Crystals of space group R3m that contain oxygen: effective electron mass, mean nearest-neighbour distance and band gap

For 18 crystals of space group R3m that contain oxygen, the effective electron mass, mean nearest-neighbour distance and band gap were calculated with r2SCAN. The calculations were run in VASP 6.6.1, and the results are collected in the table below.

```json
[
  {"crystal": "ZrHf2Ti2O10", "electron mass (mₑ)": 1.722, "mean nearest-neighbour distance (Å)": 2.106, "band gap (eV)": 2.1},
  {"crystal": "RbClO3", "electron mass (mₑ)": 1.164, "mean nearest-neighbour distance (Å)": 1.805, "band gap (eV)": 5.7},
  {"crystal": "K2BrClO6", "electron mass (mₑ)": 0.920, "mean nearest-neighbour distance (Å)": 1.843, "band gap (eV)": 4.8},
  {"crystal": "LiBrO3", "electron mass (mₑ)": 0.802, "mean nearest-neighbour distance (Å)": 1.719, "band gap (eV)": 4.2},
  {"crystal": "LiCNO", "electron mass (mₑ)": 0.690, "mean nearest-neighbour distance (Å)": 1.435, "band gap (eV)": 5.4},
  {"crystal": "NaAsCO", "electron mass (mₑ)": 0.672, "mean nearest-neighbour distance (Å)": 1.762, "band gap (eV)": 3.2},
  {"crystal": "NaCNO", "electron mass (mₑ)": 0.628, "mean nearest-neighbour distance (Å)": 1.504, "band gap (eV)": 5.0},
  {"crystal": "Ca2ZrHfO6", "electron mass (mₑ)": 0.572, "mean nearest-neighbour distance (Å)": 2.091, "band gap (eV)": 4.5},
  {"crystal": "Sc2CdO4", "electron mass (mₑ)": 0.489, "mean nearest-neighbour distance (Å)": 2.094, "band gap (eV)": 2.7},
  {"crystal": "MgTiO3", "electron mass (mₑ)": 0.474, "mean nearest-neighbour distance (Å)": 1.871, "band gap (eV)": 2.9},
  {"crystal": "ZrHfPb2O6", "electron mass (mₑ)": 0.361, "mean nearest-neighbour distance (Å)": 2.112, "band gap (eV)": 3.5},
  {"crystal": "MgAlInO4", "electron mass (mₑ)": 0.329, "mean nearest-neighbour distance (Å)": 1.938, "band gap (eV)": 3.3},
  {"crystal": "Sn4SeSO6", "electron mass (mₑ)": 0.287, "mean nearest-neighbour distance (Å)": 2.190, "band gap (eV)": 2.1},
  {"crystal": "CaZn3O4", "electron mass (mₑ)": 0.248, "mean nearest-neighbour distance (Å)": 1.993, "band gap (eV)": 1.4},
  {"crystal": "Zn3GaInO6", "electron mass (mₑ)": 0.178, "mean nearest-neighbour distance (Å)": 1.986, "band gap (eV)": 0.9},
  {"crystal": "MgZnCd2O4", "electron mass (mₑ)": 0.165, "mean nearest-neighbour distance (Å)": 2.021, "band gap (eV)": 0.7},
  {"crystal": "GaInO3", "electron mass (mₑ)": 0.164, "mean nearest-neighbour distance (Å)": 2.036, "band gap (eV)": 1.0},
  {"crystal": "Zn3CdO4", "electron mass (mₑ)": 0.124, "mean nearest-neighbour distance (Å)": 1.987, "band gap (eV)": 0.5}
]
```

In general, the effective electron mass rises with the band gap, though not in every case. Ca2ZrHfO6 and ZrHf2Ti2O10 run against this tendency. Ca2ZrHfO6 has the larger band gap (4.5 eV against 2.1 eV), yet its effective electron mass is smaller (0.572 mₑ against 1.722 mₑ).